Using tblite with GFN1-xTB, we calculated the density, elastic constant C33 and density of states near the Fermi level for 6 crystals that contain sulfur. The table shows what came out.

```json
[
  {"crystal": "Ti3SeS2", "structure": "P-6m2", "density (g/cm³)": 4.82, "C33 (GPa)": 187.08, "DOS within 0.2 eV of the Fermi level (states/eV per atom)": 2.5},
  {"crystal": "LiMo3S6", "structure": "P-3m1", "density (g/cm³)": 4.99, "C33 (GPa)": 107.66, "DOS within 0.2 eV of the Fermi level (states/eV per atom)": 0.7},
  {"crystal": "NbMoS4", "structure": "R3m", "density (g/cm³)": 5.23, "C33 (GPa)": 91.52, "DOS within 0.2 eV of the Fermi level (states/eV per atom)": 0.7},
  {"crystal": "Nb5S4", "structure": "I4/m", "density (g/cm³)": 6.26, "C33 (GPa)": 112.48, "DOS within 0.2 eV of the Fermi level (states/eV per atom)": 1.1},
  {"crystal": "ZrWSe3S", "structure": "P3m1", "density (g/cm³)": 7.24, "C33 (GPa)": 71.06, "DOS within 0.2 eV of the Fermi level (states/eV per atom)": 0.2},
  {"crystal": "LiW3S6", "structure": "P-3m1", "density (g/cm³)": 8.00, "C33 (GPa)": 97.83, "DOS within 0.2 eV of the Fermi level (states/eV per atom)": 0.5}
]
```

The elastic constant C33 spans from 71.06 GPa for ZrWSe3S to 187.08 GPa for Ti3SeS2. Crystals with a higher elastic constant C33 mostly have a higher density of states near the Fermi level as well. Not every pair fits. LiW3S6 has an elastic constant C33 of 97.83 GPa and NbMoS4 one of 91.52 GPa, so the elastic constant C33 of LiW3S6 is higher, but the density of states near the Fermi level of LiW3S6 is lower: 0.5 states/eV per atom, compared with 0.7 states/eV per atom for NbMoS4.